# Calculated mean nearest-neighbour distance and density for crystals of four elements

Computed values of the mean nearest-neighbour distance and density are given for 9 crystals of four elements. We used PW91 within SIESTA 5.4.2.

| crystal | structure | mean nearest-neighbour distance (Å) | density (g/cm³) |
|---|---|---|---|
| HfWMo2N2 | P4mm | 2.1875 | 12.7 |
| LaZnPO | P4/nmm | 2.4459 | 5.7 |
| Ba2NbBiO6 | P4/mmm | 2.2785 | 6.8 |
| MgZn2CdO4 | Cm | 2.0194 | 5.1 |
| Zr3Hf2TiN4 | Cm | 2.1914 | 8.7 |
| Sr2ZrHfO6 | P4/mmm | 2.2491 | 6.2 |
| Li4SiGeO6 | Cm | 1.7812 | 2.9 |
| Ba3Hf2TiO9 | P-3m1 | 2.2147 | 7.5 |
| Al2InAsP2 | P3m1 | 2.4508 | 3.5 |

Among these crystals, the density is highest for HfWMo2N2 (12.7 g/cm³). It is lowest for Li4SiGeO6 (2.9 g/cm³). In this set, the density does not follow the mean nearest-neighbour distance in any clear way. With mean nearest-neighbour distances of 2.1875 Å and 2.1914 Å, HfWMo2N2 and Zr3Hf2TiN4 are almost equal in mean nearest-neighbour distance. Their densities, 12.7 g/cm³ and 8.7 g/cm³, are well apart. The 4 crystals that contain hafnium have a mean density of 8.8 g/cm³. The remaining crystals average 4.8 g/cm³. The results say nothing about whether all of these crystals can be made. Several may exist only on paper.